Using VASP with r2SCAN, we obtained the minimum direct gaps of 8 crystals of three elements, listed in the table below. All crystals entered the calculations in structures previously relaxed with HSE06+D3. The mean atomic mass is not a result of the calculations. It follows directly from the formula.

```
crystal            minimum direct gap (eV)  mean atomic mass (u)
H11C16N3 (P-1)                        2.06                   8.2
AsOF (Cc)                             4.76                  36.6
Ca2Al2Se5 (P-3m1)                     1.34                  58.8
Sn4TeS7 (P3m1)                        1.16                  68.9
InGeTe3 (R-3)                         1.03                 114.0
SiBiTe3 (R-3)                         1.11                 124.0
Bi2TeSe2 (R-3m)                       1.10                 140.7
Bi2Te2Se (R-3m)                       0.50                 150.4
```

The minimum direct gap and the mean atomic mass tend to move in opposite directions. Where the minimum direct gap is larger, the mean atomic mass is mostly lower. An exception appears between AsOF (minimum direct gap 4.76 eV, mean atomic mass 36.6 u) and H11C16N3 (minimum direct gap 2.06 eV, mean atomic mass 8.2 u). The minimum direct gap is larger for AsOF, but its mean atomic mass is higher. The 5 crystals that contain tellurium have a mean minimum direct gap of 0.98 eV, the others one of 2.72 eV.